## Results for crystals of four elements: bulk modulus and Young's modulus

Listed below are 11 crystals of four elements with their bulk modulus and Young's modulus. All values were calculated with MACE-MPA-0 in MACE.

```
crystal           bulk modulus (GPa)  Young's modulus (GPa)
YNbCd2O6 (Cc)                   64.0                  33.34
In6TeC3S2 (Cm)                  27.9                  41.54
AlGa7As6N2 (R3m)                71.7                  69.65
NiAu2PdSi4 (Pm)                120.2                  90.35
GaB3SbAs3 (Ima2)                89.6                 102.56
BaNi2AsP (P4mm)                 81.9                 105.60
PtIr2RuSi4 (Pm)                197.2                 230.93
Nb2WCN2 (P-6m2)                300.2                 293.90
ScTaBO (P-6m2)                 241.4                 303.05
Nb2VWC4 (Pmm2)                 338.6                 314.68
HfNb2VN4 (Pmm2)                252.6                 340.82
```

The Young's modulus ranges from 33.34 GPa for YNbCd2O6 to 340.82 GPa for HfNb2VN4. A tendency can be seen for the bulk modulus to be higher where the Young's modulus is higher. An exception is seen with BaNi2AsP and NiAu2PdSi4: BaNi2AsP has the higher Young's modulus (105.60 GPa against 90.35 GPa), yet its bulk modulus (81.9 GPa) is lower than that of NiAu2PdSi4 (120.2 GPa).